## The minimum direct gap and surface energy of films that contain phosphorus

The minimum direct gap and surface energy of 10 films that contain phosphorus are shown below. They were computed with Quantum ESPRESSO 7.5 at the PBE level.

| crystal | crystal structure | film | minimum direct gap (eV) | surface energy (J/m²) |
|---|---|---|---|---|
| Ga4SbAs2P(010) | Cm | 8.2 Å | 1.160 | 0.51 |
| Hg2PBr(11-20) | R3m | 8.7 Å | 1.391 | 0.01 |
| Al3GaAs3P(11-20) | R3m | 8.0 Å | 1.512 | 0.70 |
| Na3PSe4(100) | P-42_1c | 11.0 Å | 1.494 | 0.22 |
| Ga2SbAsP2(100) | Imm2 | 5.9 Å | 0.314 | 0.58 |
| GaP(110) | zinc blende | 5.8 Å | 0.917 | 0.79 |
| Ga2BiP(11-20) | R3m | 8.4 Å | 0.714 | 0.28 |
| Al2GaB3P3N3(10-10) | P31m | 9.6 Å | 1.566 | 1.24 |
| In5As2P2N(11-20) | R3m | 6.2 Å | 0.706 | 0.47 |
| Mg3PN(100) | Pnma | 11.8 Å | 1.169 | 1.04 |

The minimum direct gap of Al2GaB3P3N3(10-10) is 1.566 eV. This is the largest value in the table. The minimum direct gap of Ga2SbAsP2(100) is the smallest, at 0.314 eV. No clear link between the surface energy and the minimum direct gap appears in these data.